Calculated values of minimum direct gap and ionisation energy follow for 8 sheets that contain selenium. Method: LDA. Program: VASP. Geometry relaxation was done with a different method, rVV10, before these calculations.

| crystal | form | minimum direct gap (eV) | ionisation energy (eV) |
|---|---|---|---|
| SnSe | 2 layers | 0.9 | 4.7 |
| GeSe | 4 layers | 0.9 | 4.9 |
| GeSnSb4Se8 | 2 layers | 0.2 | 5.5 |
| PbAs2Te2Se2 | single layer | 0.9 | 5.3 |
| Sb2Se3 | 2 layers | 0.8 | 5.4 |
| WSe2 | single layer | 1.5 | 5.4 |
| HfIn2Se3 | single layer | 0.6 | 4.4 |
| MoSe2 | single layer | 1.4 | 5.6 |

The minimum direct gap of WSe2 is the largest in the set (1.5 eV). The minimum direct gap of GeSnSb4Se8 is the smallest (0.2 eV). No clear link between the minimum direct gap and the ionisation energy appears in these results.